**Mean nearest-neighbour distance, density and density of states near the Fermi level in crystals of space group P4/nmm**

I ran SOGGA calculations in VASP for 12 crystals of space group P4/nmm, and the table collects the resulting mean nearest-neighbour distance, density and density of states near the Fermi level. Unlike the other values, the mean atomic mass comes straight from the chemical formula.

```
crystal  mean atomic mass (u)  mean nearest-neighbour distance (Å)  density (g/cm³)  DOS within 0.2 eV of the Fermi level (states/eV per atom)
TiVC                    36.94                                 2.01             5.42                                                       0.76
TiVN                    37.61                                 1.97             5.82                                                       0.47
CdCoO2                  50.84                                 2.05             7.54                                                       0.77
TiCu                    55.71                                 2.56             6.73                                                       0.60
TiVAs                   57.91                                 2.54             6.34                                                       0.63
ScHfAl                  83.48                                 2.92             6.52                                                       0.89
CdHgO2                  86.25                                 2.35            10.57                                                       0.14
ScHfSn                 114.05                                 2.96             8.43                                                       0.69
ScHfSb                 115.07                                 2.91             8.69                                                       0.83
PtRu                   148.07                                 2.64            17.56                                                       0.84
PtRh                   149.00                                 2.66            17.55                                                       1.61
AgPt                   151.48                                 2.76            16.25                                                       0.88
```

If I sort the table by density, PtRu comes out on top at 17.56 g/cm³ and TiVC at the bottom at 5.42 g/cm³. The density and the mean atomic mass largely move in step: the higher the one, the higher the other, as a rule.

The tendency does not hold for CdCoO2 compared with TiVAs. Although the density of CdCoO2 is higher (7.54 g/cm³ against 6.34 g/cm³), its mean atomic mass, 50.84 u, is lower than the 57.91 u of TiVAs. It may seem surprising that TiVAs, with its heavier atoms, is the less dense of the two. The explanation is the space each atom occupies, 15.18 Å³ for TiVAs against 11.19 Å³ for CdCoO2. Because density is mean atomic mass over volume per atom, the larger volume outweighs the heavier mass. Splitting the table in two, I get a mean density of 17.12 g/cm³ for the 3 crystals that contain platinum and of 7.34 g/cm³ for the rest.